### Values of Fermi velocity, minimum optical phonon frequency and band gap in crystals that contain titanium

Here are 6 crystals that contain titanium with their Fermi velocity, minimum optical phonon frequency and band gap. The values were calculated with vdW-DF-cx, using SIESTA. The mean atomic mass is fixed by the formula, so it is not something the calculations produced.

```
crystal  structure  mean Fermi velocity (×10⁵ m/s)  min. optical phonon at Γ (cm⁻¹)  mean atomic mass (u)  band gap (eV)
TiSi2     fluorite                            3.55                           210.15                 34.68            0.0
HfTiN2      P4/mmm                            7.42                           200.02                 63.59            0.0
TiSe2    CdI2 type                            3.71                           136.28                 68.60            0.0
ZrTiGe2     P4/mmm                            3.47                            85.80                 71.09            0.0
TiCu       WC type                            2.96                           111.64                 55.71            0.0
TiS2     CdI2 type                            3.13                           151.97                 37.33            0.0
```

The minimum optical phonon frequency is highest for TiSi2 (210.15 cm⁻¹) and lowest for ZrTiGe2 (85.80 cm⁻¹). There is a tendency for a higher minimum optical phonon frequency to go with a lower mean atomic mass. It is a tendency, not a strict rule. The tendency does not hold for HfTiN2 and TiCu. Although HfTiN2 has a higher minimum optical phonon frequency (200.02 cm⁻¹ against 111.64 cm⁻¹), its mean atomic mass (63.59 u) is higher than that of TiCu (55.71 u).